**Crystals of two elements, calculated degree of spin polarisation near the Fermi level and density**

Below are 7 crystals of two elements with their degree of spin polarisation near the Fermi level and density. All values were calculated with PBEsol using the unnamed code.

| crystal | degree of spin polarisation (%) | density (g/cm³) |
|---|---|---|
| Co2N3 (P-3m1) | 22.42 | 6.6 |
| Al2Ni3 (P4/mmm) | 9.62 | 6.7 |
| ZrMn2 (cubic Laves) | 35.83 | 8.0 |
| ErGa3 (Cu3Au type) | 84.71 | 8.7 |
| Co7Ni2 (P-31m) | 70.10 | 9.4 |
| GdCo5 (P6/mmm) | 75.45 | 9.4 |
| Co3Ru4 (R-3m) | 2.65 | 11.4 |

Density ranges from 6.6 g/cm³ for Co2N3 to 11.4 g/cm³ for Co3Ru4. Here density and degree of spin polarisation near the Fermi level vary without a clear connection.